Exercise: minimum direct gaps of crystals that contain gallium

This exercise uses calculated data for 14 crystals that contain gallium. The table gives minimum direct gaps, obtained with LDA (VWN) in FLEUR. The crystal structures were relaxed beforehand with PBEsol. The calculations do not produce the mean atomic mass. That value is fixed by the composition of each crystal.

```
crystal    structure  minimum direct gap (eV)  mean atomic mass (u)
GaAlAs2         P3m1                    0.581                  61.6
GaIn3N4         C2/m                    0.825                  58.8
AlGaAsP          R3m                    1.139                  50.7
GaP         wurtzite                    1.215                  50.3
GaAlP2          P3m1                    1.484                  39.7
GaCuO2          R-3m                    1.664                  41.3
GaAlP2           R3m                    1.696                  39.7
GaInO3           R3c                    1.760                  46.5
GaAl3N4        Pm-3m                    1.847                  25.8
AlGaIn2O6      P-6m2                    2.096                  42.2
Ga3AlN4         P3m1                    2.365                  36.5
GaAlN2          P3m1                    2.901                  31.2
ScAlGa2N4      P-42m                    2.933                  33.4
GaBN2            R3m                    3.398                  27.1
```

The minimum direct gap ranges from 0.581 eV for GaAlAs2 to 3.398 eV for GaBN2. So GaBN2 has the largest value, and GaAlAs2 has the smallest. The minimum direct gap and the mean atomic mass are roughly opposed here. A larger minimum direct gap generally comes with a lower mean atomic mass. GaInO3 and GaAlP2 (P3m1) run against this tendency. Although GaInO3 has the larger minimum direct gap (1.760 eV, compared with 1.484 eV for GaAlP2 (P3m1)), its mean atomic mass of 46.5 u is higher than the 39.7 u of GaAlP2 (P3m1). We find the same kind of exception for ScAlGa2N4 and GaAl3N4. Here ScAlGa2N4 has the larger minimum direct gap, 2.933 eV compared with 1.847 eV. Its mean atomic mass should then follow the tendency. Instead, the mean atomic mass of ScAlGa2N4 is higher, at 33.4 u compared with 25.8 u for GaAl3N4. We now average the minimum direct gap over two groups. For the 6 crystals that contain nitrogen, the mean is 2.378 eV. For all others it is 1.454 eV. Take GaAlN2 2.901 eV, GaAlP2 (P3m1) 1.484 eV, GaAlAs2 0.581 eV. From one member to the next, a single element is replaced by the one below it in its group. Each step decreases the minimum direct gap.